We report Poisson's ratio, transverse speed of sound, longitudinal speed of sound and shear modulus of 12 crystals that contain silicon, all computed with PET-OMat-S using UPET.

| crystal | structure | Poisson's ratio | transverse speed of sound (km/s) | longitudinal speed of sound (km/s) | shear modulus (GPa) |
|---|---|---|---|---|---|
| ZrTiSi3Ge | C2 | 0.21 | 4.1 | 6.789 | 87 |
| Al3Co8Si5 | P1 | 0.27 | 4.1 | 7.260 | 107 |
| VCoSi | P-62m | 0.28 | 4.0 | 7.187 | 99 |
| Zr3VRuMoSi3 | Pm | 0.29 | 3.5 | 6.349 | 82 |
| Zr4SiGe3 | Pmm2 | 0.30 | 2.8 | 5.280 | 48 |
| Si2BiSbO8 | I-4m2 | 0.31 | 3.2 | 6.122 | 61 |
| Ni2SiGe | P2_1/m | 0.33 | 2.8 | 5.591 | 55 |
| CoRuSi2 | P4mm | 0.33 | 3.2 | 6.419 | 75 |
| MoSiC2 | R3m | 0.35 | 3.5 | 7.408 | 66 |
| Ti2TaVSi4 | Pmm2 | 0.36 | 2.5 | 5.439 | 40 |
| PdPtSi4 | R-3m | 0.40 | 2.0 | 4.924 | 30 |
| Nb2SiC | R-3m | 0.40 | 2.4 | 5.912 | 37 |

The longitudinal speed of sound is highest for MoSiC2, at 7.408 km/s, and lowest for PdPtSi4, at 4.924 km/s. Crystals with a higher transverse speed of sound mostly have a higher longitudinal speed of sound as well. Counter to this, the longitudinal speed of sound of ZrTiSi3Ge (6.789 km/s) is lower than that of MoSiC2 (7.408 km/s), although ZrTiSi3Ge has the higher transverse speed of sound (4.1 km/s against 3.5 km/s). A mean longitudinal speed of sound of 6.955 km/s holds for the 3 crystals that contain cobalt, compared with 5.979 km/s for the others.